# Crystals that contain caesium: longitudinal speed of sound, Young's modulus, volume per atom and Poisson's ratio

This screening covers 19 crystals that contain caesium. For each crystal, the longitudinal speed of sound, Young's modulus, volume per atom and Poisson's ratio were computed at the PET-OMat-S level using UPET 0.3.1.

| crystal | longitudinal speed of sound (km/s) | Young's modulus (GPa) | volume per atom (Å³) | Poisson's ratio |
|---|---|---|---|---|
| CsBi2 (cubic Laves) | 2.509 | 35.46 | 39.63 | 0.3052 |
| CsRbBr8 (Pc) | 1.474 | 5.76 | 41.45 | 0.2858 |
| Cs2Pb2BrCl5 (Cmmm) | 2.761 | 20.13 | 38.71 | 0.3373 |
| Cs4Sb3As3 (Cm) | 2.042 | 12.99 | 46.79 | 0.2798 |
| CsBe4P3 (P4/mmm) | 5.691 | 91.83 | 17.19 | 0.2026 |
| CsRb3Ga4S8 (C2) | 2.677 | 16.51 | 31.16 | 0.2976 |
| Cs8BaPbBr12 (R-3) | 2.027 | 12.15 | 46.92 | 0.2831 |
| CsZr2P2 (I4/mmm) | 3.316 | 28.50 | 31.24 | 0.3414 |
| CsLu2AsC (P4mm) | 2.898 | 37.35 | 32.75 | 0.2865 |
| CsPbI2Cl (Pmmm) | 2.083 | 11.03 | 45.75 | 0.3729 |
| Cs2SnICl5 (I4mm) | 2.011 | 10.90 | 37.39 | 0.2741 |
| Cs2ZnPbBr6 (P4/mmm) | 2.592 | 21.25 | 37.76 | 0.3165 |
| CsYV2O6 (P4/mmm) | 6.854 | 203.18 | 12.29 | 0.2900 |
| CsF (rock salt) | 2.794 | 25.86 | 28.62 | 0.2957 |
| Cs3RbAu7Sn2 (R3m) | 2.389 | 29.78 | 32.74 | 0.3450 |
| Cs3KAg2As2 (Pm) | 2.139 | 14.86 | 37.06 | 0.3097 |
| Cs3K3ZnSe4 (P6_3mc) | 2.626 | 17.77 | 37.76 | 0.3114 |
| CsFeTe2 (C2/c) | 1.772 | 10.22 | 39.27 | 0.3221 |
| Cs4Sb3P3 (Cm) | 1.999 | 11.35 | 45.35 | 0.2791 |

No clear trend links the longitudinal speed of sound to the Poisson's ratio here.